Below you'll find effective electron mass, minimum direct gap and effective hole mass for 15 crystals that contain beryllium. These are calculated values (GLLB-SC, run in GPAW). For the geometries, I used structures that had already been relaxed with PBEsol, a different method. The mean atomic mass doesn't come out of the calculations at all. It is fixed by the formula.

| crystal | electron mass (mₑ) | mean atomic mass (u) | minimum direct gap (eV) | hole mass (mₑ) |
|---|---|---|---|---|
| RbBe2BO3F2 (R32) | 0.600 | 22 | 10.956 | 2.087 |
| BeSe (zinc blende) | 0.351 | 44 | 6.051 | 0.384 |
| BeTe (zinc blende) | 0.354 | 68 | 4.862 | 0.295 |
| MgBeSe2 (P3m1) | 0.243 | 48 | 4.603 | 0.624 |
| Zn2BeS3 (P3m1) | 0.250 | 39 | 4.601 | 0.477 |
| MgZn2Be2O5 (Cm) | 0.434 | 25 | 4.563 | 1.928 |
| Zn2BeSeS2 (Imm2) | 0.227 | 47 | 4.264 | 0.438 |
| BeCdSeS (R3m) | 0.220 | 58 | 3.392 | 0.453 |
| Be5CdSe6 (P3m1) | 0.421 | 53 | 2.612 | 0.588 |
| BeHgS2 (P-4m2) | 0.212 | 68 | 2.249 | 0.390 |
| BeCd3Se2S2 (P3m1) | 0.174 | 71 | 2.012 | 0.443 |
| BeHgS2 (R3m) | 0.191 | 68 | 1.917 | 0.468 |
| Be2Cd4Te5Se (Pmm2) | 0.161 | 99 | 1.858 | 0.270 |
| Zn2BeHgTe4 (C2) | 0.113 | 106 | 1.673 | 0.214 |
| ZnBeCd4Te4Se2 (P3m1) | 0.111 | 99 | 1.036 | 0.279 |

- At the top end for minimum direct gap is RbBe2BO3F2 with 10.956 eV. At the bottom is ZnBeCd4Te4Se2 with 1.036 eV.
- As a rule, a larger minimum direct gap goes along with a larger effective electron mass in this table, though it doesn't hold for every pair.
- It doesn't hold for MgBeSe2 and Be5CdSe6. With 4.603 eV against 2.612 eV, MgBeSe2 has the larger minimum direct gap of the two, yet its effective electron mass (0.243 mₑ) is smaller than that of Be5CdSe6 (0.421 mₑ).
- Averaged over the 5 crystals that contain cadmium, the minimum direct gap is 2.182 eV, compared with 4.574 eV for the others.